Computed band gap and volume per atom: crystals that contain barium

Below are band gap and volume per atom of 12 crystals that contain barium, all computed with revTPSS using VASP 6.6.1.

| crystal | structure | band gap (eV) | volume per atom (Å³) |
|---|---|---|---|
| BaSrBrN | R3m | 1.6 | 27.1 |
| BaSe | rock salt | 2.0 | 36.5 |
| BaSn2PbO6 | Amm2 | 1.3 | 14.2 |
| BaCaRu2O6 | Amm2 | 0.0 | 12.5 |
| BaSb2O6 | P-31m | 3.2 | 16.0 |
| BaAl2SnO6 | P4/mmm | 0.0 | 10.7 |
| Ba3PN | Pm-3m | 0.0 | 31.8 |
| BaAl2 | cubic Laves | 0.0 | 24.9 |
| Ba2TiTaO6 | Fm-3m | 0.0 | 13.4 |
| Ba2ZnTeO6 | Fm-3m | 0.8 | 13.7 |
| BaZrAl2O6 | I-42m | 3.0 | 10.8 |
| BaBiO3 | cubic perovskite | 0.0 | 16.9 |

In this set, the volume per atom does not follow the band gap in any clear way. Values of volume per atom run from 10.7 Å³ (BaAl2SnO6) up to 36.5 Å³ (BaSe). For the 8 entries that contain oxygen, the mean volume per atom comes to 13.5 Å³, compared with 30.1 Å³ for the rest.